The 18 films with (100) faces in the table below are compared by their minimum direct gap and electron affinity. Every entry is a calculated value, obtained with HSE06@PBE as implemented in GPAW 26.7.0. The geometries were not optimised in these calculations but taken from an earlier relaxation with r2SCAN.

\begin{tabular}{lrrrr}
\hline
crystal & crystal structure & film & minimum direct gap (eV) & electron affinity (eV) \\
\hline
SiO2(100) & I4\_1/amd & 7.0 Å & 6.659 & 2.09 \\
Al2O3(100) & C2/m & 11.5 Å & 6.431 & 1.97 \\
TaAlO4(100) & C2/m & 11.6 Å & 5.914 & 2.93 \\
SiGeO4(100) & Cmmm & 15.2 Å & 4.820 & 4.53 \\
LiC(100) & Immm & 9.1 Å & 4.661 & 2.23 \\
CdSeO4(100) & Pmn2\_1 & 13.1 Å & 4.244 & 5.26 \\
ZnO(100) & P4\_2/mnm & 8.3 Å & 2.909 & 4.16 \\
Si3Sn(100) & Pmn2\_1 & 4.0 Å, H-capped & 2.666 & 2.74 \\
GaB2N3(100) & Imm2 & 4.1 Å & 2.407 & 4.26 \\
RbO(100) & Immm & 4.2 Å & 2.363 & 0.83 \\
CsRbO2(100) & Imm2 & 10.5 Å & 2.354 & 0.91 \\
Mg2Cd2HgTeSe4(100) & C2 & 4.8 Å & 2.100 & 4.12 \\
Cd6TeS5(100) & C2 & 12.6 Å & 2.046 & 4.21 \\
InAgS2(100) & Pna2\_1 & 10.5 Å & 1.865 & 4.63 \\
Cs2PdI6(100) & I4/mmm & 8.9 Å & 1.652 & 4.84 \\
SiGe2(100) & C2/m & 11.9 Å, H-capped & 1.554 & 3.12 \\
RbAuI3(100) & C2/m & 5.9 Å & 1.411 & 4.19 \\
BaCdSbF(100) & P4/nmm & 6.8 Å & 0.965 & 2.55 \\
\hline
\end{tabular}

The largest electron affinity in the table belongs to CdSeO4(100) (5.26 eV), the smallest to RbO(100) (0.83 eV). Knowing the electron affinity of one of these crystals says little about its minimum direct gap. A mean electron affinity of 1.98 eV is found for the 3 entries that contain rubidium, compared with 3.58 eV for the rest.